In the table, 7 crystals that contain oxygen are listed together with their net spin moments per atom, obtained from HSE06 calculations performed in the unnamed plane-wave code. Prior to these calculations, the structures had been relaxed using LDA. Unlike the other columns, the mean atomic mass is obtained directly from the composition.

| crystal | structure | net moment per atom (μB) | mean atomic mass (u) |
|---|---|---|---|
| TiGaO3 | R3c | 0.2 | 33.12 |
| CdNiO2 | P3m1 | 0.5 | 50.78 |
| BaEuTi2O6 | I-42m | 0.7 | 48.10 |
| EuTi2PbO6 | I-42m | 0.7 | 55.09 |
| BaRu2PbO6 | Imm2 | 0.4 | 64.27 |
| BaCoO2 | P3_121 | 0.8 | 57.07 |
| MnCd2NiO4 | P3m1 | 0.9 | 50.31 |

The smallest net spin moment per atom was calculated for TiGaO3, 0.2 μB, whereas MnCd2NiO4 reaches the largest net spin moment per atom in the set, 0.9 μB. Within this set, the mean atomic mass cannot be inferred from the net spin moment per atom in any clear way.